Below are the mean nearest-neighbour distance, lattice parameter c and Fermi velocity of 9 crystals of the CdI2 type. None of these numbers comes from experiment. They were all calculated in SIESTA 5.4.2 at the LDA level.

```
crystal	mean nearest-neighbour distance (Å)	c (Å)	mean Fermi velocity (×10⁵ m/s)
VTe2	2.6659	6.43	3.0
NbTe2	2.7823	6.62	4.4
NbS2	2.4539	5.62	4.9
NbSe2	2.5924	6.09	5.1
Nb2Ge	2.6070	5.54	5.1
CoTe2	2.5231	5.40	5.4
TaTe2	2.7733	6.67	5.5
Nb2N	2.1457	4.78	6.3
Al2Cu	2.5251	6.13	9.5
```

Which crystal has the largest mean nearest-neighbour distance? It is NbTe2, at 2.7823 Å. The smallest belongs to Nb2N, at 2.1457 Å. Now compare mean nearest-neighbour distance and lattice parameter c. Crystals with a larger mean nearest-neighbour distance mostly have a larger lattice parameter c as well. This is a tendency, not a strict rule.

Not every pair follows the trend. For Nb2Ge the mean nearest-neighbour distance is 2.6070 Å and the lattice parameter c is 5.54 Å. For Al2Cu they are 2.5251 Å and 6.13 Å. So Nb2Ge has the larger mean nearest-neighbour distance, but its lattice parameter c is smaller. Take the series VTe2 2.6659 Å, NbTe2 2.7823 Å, TaTe2 2.7733 Å. One element is swapped for the next one down its group. The mean nearest-neighbour distance changes, but not in one direction.